The table lists the calculated maximum zone-centre phonon frequency without LO shift and density of states near the Fermi level of 7 crystals of four elements. All values were obtained with BLYP in SIESTA 5.4.2.

\begin{tabular}{lrr}
\hline
crystal & max. phonon at Γ, no LO shift (cm⁻¹) & DOS within 0.2 eV of the Fermi level (states/eV per atom) \\
\hline
Ca2TaBiO6 (P4/mmm) & 765 & 0.08 \\
Sr2TaBiO6 (P4/mmm) & 744 & 0.08 \\
TaPb2BiO6 (P4/mmm) & 728 & 0.13 \\
ScCu2IN2 (I-4m2) & 487 & 0.32 \\
Na2Li4HgPb (P4/mmm) & 300 & 0.44 \\
K2VCS (P-6m2) & 478 & 0.72 \\
VAu2CS (P-6m2) & 683 & 0.82 \\
\hline
\end{tabular}

The 3 crystals that contain oxygen have a mean density of states near the Fermi level of 0.10 states/eV per atom, whereas the mean for the remaining crystals is 0.57 states/eV per atom. In general, a higher density of states near the Fermi level is accompanied by a lower maximum zone-centre phonon frequency without LO shift. An exception to this trend is VAu2CS: its density of states near the Fermi level is higher than that of Na2Li4HgPb (0.82 states/eV per atom vs 0.44 states/eV per atom), yet its maximum zone-centre phonon frequency without LO shift is higher (683 cm⁻¹ vs 300 cm⁻¹).